The Young's modulus, density of states near the Fermi level and minimum optical phonon frequency of crystals of space group R-3m, calculated

For 7 crystals of space group R-3m, the table shows Young's modulus, density of states near the Fermi level and minimum optical phonon frequency. These are results of PBEsol calculations run in SIESTA 5.4.2.

| crystal | Young's modulus (GPa) | DOS within 0.2 eV of the Fermi level (states/eV per atom) | min. optical phonon at Γ (cm⁻¹) |
|---|---|---|---|
| YPt3B | 110 | 0.49 | -122 |
| Li2Zn4PdPt | 106 | 0.29 | 80 |
| ZnAg3 | 94 | 0.25 | 53 |
| Pd3Bi2Te2 | 83 | 0.43 | -39 |
| ZnSnTe2 | 58 | 0.29 | 60 |
| CaLi4CdSn2 | 52 | 0.25 | 42 |
| CaLi4CdSi2 | 47 | 0.19 | 29 |

The density of states near the Fermi level and the Young's modulus broadly rise together in this table. ZnSnTe2 goes against this. Its density of states near the Fermi level is higher than that of ZnAg3 (0.29 states/eV per atom against 0.25 states/eV per atom), yet its Young's modulus is lower (58 GPa against 94 GPa). YPt3B has the highest Young's modulus in the table, at 110 GPa, and CaLi4CdSi2 the lowest, at 47 GPa.

Any negative value among the phonon frequencies marks an imaginary mode, and so an unstable structure in this form.